## Films with (0001) faces that contain cadmium: surface energy and work function

Using VASP 6.6.1 with PBE, we calculated the surface energy and work function of 6 films with (0001) faces that contain cadmium. Here are the numbers.

| crystal | crystal structure | film | surface energy (J/m²) | work function (eV) |
|---|---|---|---|---|
| ScCd3(0001) | P6_3/mmc | 7.4 Å | 0.773 | 3.982 |
| MgCd3(0001) | P6_3/mmc | 10.1 Å | 0.346 | 3.962 |
| In3Cd(0001) | P6_3/mmc | 8.1 Å | 0.290 | 3.879 |
| Mg3Cd(0001) | P6_3/mmc | 7.6 Å | 0.533 | 3.878 |
| Sc3Cd(0001) | P6_3/mmc | 10.4 Å | 1.172 | 3.697 |
| EuCd2As2(0001) | P-3m1 | 21.8 Å | 0.409 | 3.362 |

In this table there is no clear relation between the work function and the surface energy. For the work function, the range runs from 3.362 eV for EuCd2As2(0001) up to 3.982 eV for ScCd3(0001). With work functions of 3.982 eV and 3.962 eV, ScCd3(0001) and MgCd3(0001) are almost level, but the surface energy separates them clearly: 0.773 J/m² against 0.346 J/m².